Computed energy above the bulk, layer spacing and mean nearest-neighbour distance of selected sheets that contain tin

For each of 10 sheets that contain tin, the table records the energy above the bulk, layer spacing and mean nearest-neighbour distance as calculated with PET-OMat-S+D3(BJ) in UPET 0.3.1.

| crystal | form | energy above the bulk (J/m²) | layer spacing (Å) | mean nearest-neighbour distance (Å) |
|---|---|---|---|---|
| GeSnBi4Te8 | 2 layers | 0.50 | 13.91 | 3.014 |
| Sn2Se3S | 2 layers | 0.36 | 6.03 | 2.657 |
| CdSnS2 | 3 layers | 0.33 | 7.64 | 2.552 |
| Pt3SnS8 | 2 layers | 0.50 | 5.02 | 2.408 |
| Sn3Se4S2 | 2 layers | 0.37 | 6.01 | 2.655 |
| SnSe2 | 3 layers | 0.40 | 6.04 | 2.731 |
| HfSnS4 | 2 layers | 0.36 | 5.80 | 2.549 |
| Sn3SeS5 | 3 layers | 0.34 | 5.94 | 2.593 |
| Sn2SeS3 | 4 layers | 0.34 | 5.94 | 2.605 |
| ZrSnS4 | 4 layers | 0.38 | 5.75 | 2.557 |

Of the crystals listed, GeSnBi4Te8 has the largest layer spacing, at 13.91 Å, and Pt3SnS8 the smallest, at 5.02 Å. As a rule, though not without exceptions, the crystals whose layer spacing is larger also have the larger mean nearest-neighbour distance. Compared with Sn3Se4S2, CdSnS2 has the larger layer spacing (7.64 Å against 6.01 Å) and yet the smaller mean nearest-neighbour distance (2.552 Å against 2.655 Å).